Calculated shear modulus and elastic constant C13 of crystals of space group P-4m2

Listed below are the shear modulus and elastic constant C13 of 7 crystals of space group P-4m2, as calculated with SevenNet-l3i5 in SevenNet.

| crystal | shear modulus (GPa) | C13 (GPa) |
|---|---|---|
| Zn2TeSe | 20.64 | 43.83 |
| GaInSb2 | 14.84 | 24.43 |
| GaInBi2 | 9.78 | 32.40 |
| NbCo3Cu3Ru | 46.66 | 174.69 |
| Al2SbP | 29.63 | 47.48 |
| FeCoNi3Pt3 | 85.34 | 230.64 |
| GaInAs2 | 25.78 | 39.92 |

Of all entries, FeCoNi3Pt3 has the highest shear modulus (85.34 GPa) and GaInBi2 the lowest (9.78 GPa). Across the table, a higher elastic constant C13 is mostly found in crystals whose shear modulus is higher.

For GaInSb2 and GaInBi2 the tendency is reversed: shear modulus 14.84 GPa against 9.78 GPa, elastic constant C13 24.43 GPa against 32.40 GPa, so GaInSb2 has the higher shear modulus but the lower elastic constant C13. A mean shear modulus of 16.80 GPa is found for the 3 crystals that contain indium, and one of 45.57 GPa for all others.